**Calculated basal-plane phonon-limited resistivity at 300 K and elastic constant C12 of crystals of space group P4/mmm that contain ruthenium**

Calculations with PBEsol in the unnamed plane-wave code gave basal-plane phonon-limited resistivity at 300 K and elastic constant C12 for 13 crystals of space group P4/mmm that contain ruthenium. The results are listed below. Unlike the other values, the mean atomic mass is fixed by the formula.

\begin{tabular}{lrrr}
\hline
crystal & mean atomic mass (u) & basal-plane phonon-limited resistivity at 300 K (μΩ cm) & C12 (GPa) \\
\hline
Ti5Ru3 & 68 & 12.2 & 102.0 \\
IrRu & 147 & 6.0 & 131.1 \\
Al3AuRu2 & 80 & 6.1 & 137.7 \\
Ru3WSi2 & 91 & 12.3 & 140.8 \\
TiAl2Ru3 & 68 & 10.5 & 144.7 \\
Ti3Ru2Mo & 74 & 11.4 & 157.6 \\
Nb2RuMo & 96 & 12.6 & 169.3 \\
NbPtRu2 & 123 & 11.4 & 199.3 \\
Ta2RuW & 162 & 12.4 & 208.3 \\
Cu2RuMo & 81 & 11.3 & 219.7 \\
NbCo2Ru & 78 & 17.8 & 238.5 \\
Ta3Ru2W & 155 & 49.0 & 246.4 \\
Co2RuMo & 79 & 14.6 & 253.9 \\
\hline
\end{tabular}

Crystals with a higher elastic constant C12 mostly have a higher basal-plane phonon-limited resistivity at 300 K as well. TiAl2Ru3 does not follow this. Its elastic constant C12 is higher than that of Ti5Ru3, 144.7 GPa against 102.0 GPa. Yet its basal-plane phonon-limited resistivity at 300 K is lower: 10.5 μΩ cm against 12.2 μΩ cm. Co2RuMo has the highest elastic constant C12 in the table, 253.9 GPa. The lowest elastic constant C12 belongs to Ti5Ru3, with 102.0 GPa.